Data for films with (100) faces: work function and density of states near the Fermi level

This table holds calculated work function and density of states near the Fermi level for 10 films with (100) faces. I ran the calculations in SIESTA 5.4.2 at the vdW-DF level. The crystal structures come from an earlier relaxation with PBEsol.

| crystal | crystal structure | film | work function (eV) | DOS within 0.2 eV of the Fermi level (states/eV per atom) |
|---|---|---|---|---|
| CoNi6(100) | C2/m | 9.9 Å | 4.29 | 1.411 |
| Co2Pd(100) | Immm | 5.2 Å | 4.20 | 1.102 |
| TiTaSi2Ge2(100) | C2 | 8.5 Å | 4.15 | 0.611 |
| HfNiSi2(100) | Pmn2_1 | 5.7 Å | 4.11 | 0.604 |
| In3Tl2Sn5Bi5(100) | – | 9 Å, Tl at the surface | 3.78 | 0.539 |
| In3Hg2Sn5Bi5(100) | – | 9 Å, Hg at the surface | 3.68 | 0.438 |
| TiNbO4(100) | Cmmm | 9.9 Å | 4.87 | 0.411 |
| TaVO4(100) | Cmmm | 13.1 Å | 4.33 | 0.408 |
| CaPd2As2(100) | I4/mmm | 6.4 Å | 3.91 | 0.395 |
| CuAg2Sn(100) | Pmn2_1 | 9.2 Å | 4.37 | 0.232 |

Sorting the crystals by density of states near the Fermi level does not bring their work function into any recognisable order. Of the crystals listed, TiNbO4(100) has the largest work function (4.87 eV) and In3Hg2Sn5Bi5(100) the smallest work function (3.68 eV). For the crystals that contain tin, 3 in all, the work function averages 3.94 eV, while the others average 4.27 eV.